Calculated Fermi velocity and density of states near the Fermi level for crystals that contain yttrium

We now look at 14 crystals that contain yttrium. Their Fermi velocity and density of states near the Fermi level, as given below, come from LDA calculations carried out in Elk 10.4.9. The crystal structures were not relaxed with the same method. That step had already been done with PBEsol. The mean atomic mass follows from the formula and does not depend on the calculations.

```
crystal	structure	mean atomic mass (u)	mean Fermi velocity (×10⁵ m/s)	DOS within 0.2 eV of the Fermi level (states/eV per atom)
YInCu2	Heusler	83	6.63	0.35
YZn	CsCl type	77	2.86	1.17
YC2	P6/mmm	38	6.37	0.40
YAg	CsCl type	98	5.42	0.66
YS	rock salt	60	9.01	0.44
Y2C	R-3m	63	2.30	0.95
YIn	CsCl type	102	4.21	0.51
LiYAg2	P4/mmm	78	5.55	0.65
YCd	CsCl type	101	2.92	1.19
YGa2	P6/mmm	76	6.38	0.42
YB2	P6/mmm	37	5.95	0.33
YBi	rock salt	149	7.37	0.15
YAlAg2	Heusler	83	6.63	0.37
YRh	CsCl type	96	4.85	0.53
```

For the density of states near the Fermi level, the two extremes are YCd, at 1.19 states/eV per atom, and YBi, at 0.15 states/eV per atom. There is a general tendency for the density of states near the Fermi level to be lower in crystals whose Fermi velocity is higher. Compare YS with YB2. Although the Fermi velocity of YS (9.01 ×10⁵ m/s) is higher than that of YB2 (5.95 ×10⁵ m/s), the density of states near the Fermi level of YS (0.44 states/eV per atom) is higher than that of YB2 (0.33 states/eV per atom).